Computed change in volume per atom, distance to the site's neighbours and maximum gap near the Fermi level for aluminium-doped crystals

This table covers 11 aluminium-doped crystals. It shows the change in volume per atom, distance to the site's neighbours and maximum gap near the Fermi level of each. The values were computed with GFN1-xTB, using tblite.

```
crystal  crystal structure                                                                 defect  change in volume (%)  mean distance to neighbours (Å)  max. gap near the Fermi level (eV)
B3PN2                   Cm                                             Al-doped, cell of 36 atoms                   4.9                            1.763                                1.46
C                  diamond                                             Al-doped, cell of 54 atoms                   3.5                            1.782                                5.06
BN                wurtzite                                             Al-doped, cell of 48 atoms                   3.5                            1.787                                6.79
TiSi4C5                 Cm                                             Al-doped, cell of 30 atoms                   1.0                            2.066                                0.88
Ge                P4_32_12                                             Al-doped, cell of 24 atoms                   1.0                            2.595                                0.25
SiC               wurtzite  Al-doped, −0.75% biaxial strain in the (0001) plane, cell of 36 atoms                   0.6                            2.041                                2.21
Si5Ge7                P3m1                                             Al-doped, cell of 36 atoms                   0.5                            2.504                                0.21
GeC                   P3m1                                             Al-doped, cell of 30 atoms                   0.3                            2.046                                2.81
MoSeS                P-6m2                                             Al-doped, cell of 24 atoms                   0.1                            2.418                                0.37
TiO2              P4_2/mnm    Al-doped, +1.2% biaxial strain in the (001) plane, cell of 24 atoms                  -0.4                            1.950                                1.63
Si5SnC6               P3m1                                             Al-doped, cell of 48 atoms                  -0.5                            2.013                                1.90
```

Crystals with a larger distance to the site's neighbours mostly have a smaller maximum gap near the Fermi level. This is a tendency, not a strict rule. Compare Al-doped GeC with Al-doped B3PN2. The distance to the site's neighbours is larger for Al-doped GeC, at 2.046 Å against 1.763 Å. The maximum gap near the Fermi level of Al-doped GeC, 2.81 eV, is nevertheless larger than that of Al-doped B3PN2, 1.46 eV. Among the crystals here, 3 contain germanium. For these, the distance to the site's neighbours averages 2.382 Å. For all others it averages 1.978 Å.